### Table of volume per atom and formation energy for crystals of space group C222

The values in the table are computed ones: the volume per atom and formation energy of 8 crystals of space group C222, from SevenNet-l3i5 runs in SevenNet 0.13.0. The mean atomic mass in the table is not a result of the calculations but follows directly from the formula.

```
crystal	volume per atom (Å³)	mean atomic mass (u)	formation energy (eV/atom)
AuHgPb8	30.59	205.5	0.00
AuSn2Bi2	28.26	170.5	-0.03
AuHgSn8	27.57	134.7	-0.01
AuHgGe8	21.01	97.9	0.19
Si2GeO6	14.88	25.0	-2.37
HfTi3O8	12.35	37.5	-3.16
ZrHfSi2O8	11.69	37.8	-2.82
HfSi2GeO8	10.64	36.3	-2.42
```

AuHgPb8 has the largest volume per atom in the table, at 30.59 Å³, and HfSi2GeO8 has the smallest volume per atom, at 10.64 Å³. A higher mean atomic mass is usually found in the crystals with a larger volume per atom, although not in every case.

Compare Si2GeO6 with ZrHfSi2O8. Although Si2GeO6 has a larger volume per atom (14.88 Å³ versus 11.69 Å³), its mean atomic mass is lower (25.0 u versus 37.8 u). If we split the table into the 4 crystals that contain oxygen and the rest, the mean volume per atom comes out at 12.39 Å³ and 26.86 Å³ respectively. The series AuHgGe8 21.01 Å³, AuHgSn8 27.57 Å³, AuHgPb8 30.59 Å³ replaces one element by the one below it in its group, and the volume per atom goes up every time.